## Crystals of space group P6_3/mmc that contain palladium: density of states near the Fermi level, formation energy, density and mean nearest-neighbour distance

The table lists the density of states near the Fermi level, formation energy, density and mean nearest-neighbour distance of 7 crystals of space group P6_3/mmc that contain palladium. All values were calculated with r2SCAN in VASP 6.6.1.

```
crystal  DOS within 0.2 eV of the Fermi level (states/eV per atom)  formation energy (eV/atom)  density (g/cm³)  mean nearest-neighbour distance (Å)
Pd2Ge                                                        0.482                      -0.375             10.6                               2.5905
PdSb                                                         0.639                      -0.158              7.7                               2.6443
BaPdSe3                                                      0.205                      -1.058              6.1                               2.7178
InPd2                                                        0.341                      -0.530             10.8                               2.6847
Pd2Si                                                        0.411                      -0.482              9.4                               2.5317
CoPdSi                                                       0.594                      -0.292              8.8                               2.4105
CoPd3                                                        1.062                       0.016             11.0                               2.6794
```

The order by formation energy and the order by density of states near the Fermi level are identical in this table.